The following table contains the density, formation energy, maximum zone-centre phonon frequency without LO shift and volume per atom of 12 crystals of space group P3m1. None of the values are measured. They were obtained from calculations with PET-OMat-S+D3(BJ) in UPET 0.3.1.

| crystal | density (g/cm³) | formation energy (eV/atom) | max. phonon at Γ, no LO shift (cm⁻¹) | volume per atom (Å³) |
|---|---|---|---|---|
| In4TeSeS2 | 5.22 | −0.465 | 258.6 | 29.0 |
| MgZnCd2Te4 | 5.25 | −0.461 | 275.6 | 32.6 |
| Ga2TeSe | 5.30 | −0.408 | 285.6 | 27.1 |
| Ga4TeSeS2 | 4.73 | −0.530 | 322.3 | 24.1 |
| Ga3InS4 | 4.16 | −0.671 | 342.7 | 22.5 |
| AlGa2In3As6 | 5.17 | −0.215 | 352.1 | 25.7 |
| Hf2Sn2SeS7 | 5.51 | −1.097 | 356.5 | 22.5 |
| AlGa4In3Te8 | 5.46 | −0.289 | 371.1 | 31.8 |
| Al8Te2Se3S3 | 3.39 | −0.610 | 457.9 | 24.6 |
| Al4Se3S | 3.30 | −0.708 | 464.2 | 23.7 |
| SiSeS | 3.89 | −0.505 | 513.0 | 19.8 |
| AlAsN2 | 3.99 | −0.289 | 838.8 | 13.5 |

In general, the maximum zone-centre phonon frequency without LO shift is lower where the volume per atom is larger, with some exceptions. The comparison of AlGa4In3Te8 with Ga4TeSeS2 runs against this pattern. Although AlGa4In3Te8 has a larger volume per atom (31.8 Å³ versus 24.1 Å³), its maximum zone-centre phonon frequency without LO shift of 371.1 cm⁻¹ is higher than that of Ga4TeSeS2 (322.3 cm⁻¹). The values of volume per atom span the interval between AlAsN2, at 13.5 Å³, and MgZnCd2Te4, at 32.6 Å³.

Calculations of this kind do not show whether all of these crystals can be made, and some of them exist only on paper.